Values of effective electron mass and maximum zone-centre phonon frequency without LO shift are given for 9 crystals of two elements. All were calculated with HSE06 in VASP 6.6.1.

| crystal | structure | electron mass (mₑ) | max. phonon at Γ, no LO shift (cm⁻¹) |
|---|---|---|---|
| Al2O3 | R-3c | 0.38 | 763.0 |
| CaF2 | fluorite | 0.56 | 318.7 |
| CdSe | wurtzite | 0.11 | 184.1 |
| InP | zinc blende | 0.08 | 299.5 |
| CdS | wurtzite | 0.17 | 296.9 |
| ZnO | wurtzite | 0.24 | 550.1 |
| CdTe | wurtzite | 0.10 | 142.2 |
| HfO2 | P4_2/nmc | 0.82 | 670.1 |
| GaN | wurtzite | 0.20 | 704.9 |

Across the table, the effective electron mass ranges from 0.08 mₑ for InP to 0.82 mₑ for HfO2. The table shows a tendency for the maximum zone-centre phonon frequency without LO shift to be higher in crystals whose effective electron mass is larger. An exception is CaF2: its effective electron mass is larger than that of GaN (0.56 mₑ against 0.20 mₑ), but its maximum zone-centre phonon frequency without LO shift is lower (318.7 cm⁻¹ against 704.9 cm⁻¹). A further exception is CdSe: its effective electron mass is larger than that of InP (0.11 mₑ against 0.08 mₑ), yet its maximum zone-centre phonon frequency without LO shift is lower (184.1 cm⁻¹ against 299.5 cm⁻¹). Replacing one element by the next member of its group lowers the effective electron mass at every step: CdS 0.17 mₑ, CdSe 0.11 mₑ, CdTe 0.10 mₑ.